### Band gap, effective electron mass and formation energy of crystals of space group Pm

We calculated the band gap, effective electron mass and formation energy of 6 crystals of space group Pm with PBE, running the calculations in VASP 6.6.1. The table gathers the results. The mean atomic mass is listed for convenience. It is taken from the formula, not from the calculations.

| crystal | mean atomic mass (u) | band gap (eV) | electron mass (mₑ) | formation energy (eV/atom) |
|---|---|---|---|---|
| Cs4Sn3PbI12 | 131 | 2.1 | 0.572 | -1.102 |
| Ge3SnTe2Se2 | 94 | 0.3 | 0.254 | -0.195 |
| Al4GaInN6 | 31 | 2.0 | 0.232 | -0.940 |
| Ge3SnTe2S2 | 82 | 0.6 | 0.182 | -0.185 |
| Na2BiH2I | 64 | 0.4 | 0.145 | -0.367 |
| ScAlGa2As4 | 64 | 0.6 | 0.056 | -0.453 |

As a rough rule, crystals with a higher formation energy tend to have a smaller band gap. Ge3SnTe2S2 and Na2BiH2I run against this tendency. Ge3SnTe2S2 has the higher formation energy of the two (-0.185 eV/atom and -0.367 eV/atom), while its band gap is larger (0.6 eV and 0.4 eV). Scanning the band gap column, you will find the largest value for Cs4Sn3PbI12, at 2.1 eV, and the smallest for Ge3SnTe2Se2, at 0.3 eV. It is common for PBE to give band gaps below the measured values.